This table shows the Poisson's ratio and density of 9 crystals that contain selenium. None of the values is measured: all were calculated in UPET with PET-OMAD-S+D3(BJ).

```
crystal             Poisson's ratio  density (g/cm³)
Al4Te2SeS (Cm)               0.2764            3.884
SiGeSe2S2 (P1)               0.2230            3.993
SiGe3Se4S4 (P1)              0.2222            4.224
Sr2SeS (P4/mmm)              0.2413            4.385
LiGaSeS (P2/c)               0.2857            4.657
Cd4Se3S (P-43m)              0.3922            5.648
BiSb3Se2S4 (Cm)              0.2937            6.063
SbAsTe2Se (P2_1/m)           0.3147            6.777
Bi4Sb4Te6SeS5 (Pm)           0.2988            7.176
```

Among the crystals in the table, Cd4Se3S has the highest Poisson's ratio (0.3922), and SiGe3Se4S4 has the lowest Poisson's ratio (0.2222). There is a tendency in the table for the Poisson's ratio to be higher where the density is higher. An exception is SiGe3Se4S4. Its density (4.224 g/cm³) is higher than that of Al4Te2SeS (3.884 g/cm³), while its Poisson's ratio (0.2222) is lower than that of Al4Te2SeS (0.2764).